# Calculated maximum atomic spin moment and volume per atom of crystals of space group Immm that contain gallium

We report calculated maximum atomic spin moment and volume per atom for 16 crystals of space group Immm that contain gallium. Calculations used PBE in VASP 6.6.1.

| crystal | max. spin moment of an atom (μB) | volume per atom (Å³) |
|---|---|---|
| Sc6Mn6Ga16Os | 2.7 | 16.5 |
| HfGa6Fe6 | 1.9 | 13.8 |
| Lu3Ga8Fe3 | 2.3 | 16.9 |
| MnGa6Fe6 | 3.6 | 13.8 |
| YGa6Fe6 | 2.0 | 14.2 |
| Ga6Ni6Sb | 0.0 | 14.0 |
| YMn6Ga6 | 2.1 | 14.8 |
| ScGa6Fe6 | 1.9 | 13.9 |
| YGa6Co6 | 0.7 | 13.7 |
| Y3Mn4Ga4 | 3.1 | 18.9 |
| YCr6Al2Ga4 | 0.0 | 14.7 |
| Y3Al4Ga4Fe3 | 2.3 | 17.6 |
| ZrMn6Ga6 | 1.9 | 14.1 |
| Y6GaNi2 | 0.0 | 24.8 |
| Y3Ga8CoRh2 | 0.6 | 18.1 |
| HfMn6Al2Ga4 | 1.7 | 13.9 |

For Ga6Ni6Sb and ScGa6Fe6, volume per atom agrees closely (14.0 Å³ against 13.9 Å³), but maximum atomic spin moment does not (0.0 μB against 1.9 μB). Volume per atom and maximum atomic spin moment show no systematic correlation here. Averaged over the 6 crystals that contain manganese, the maximum atomic spin moment is 2.5 μB. The other crystals average 1.2 μB.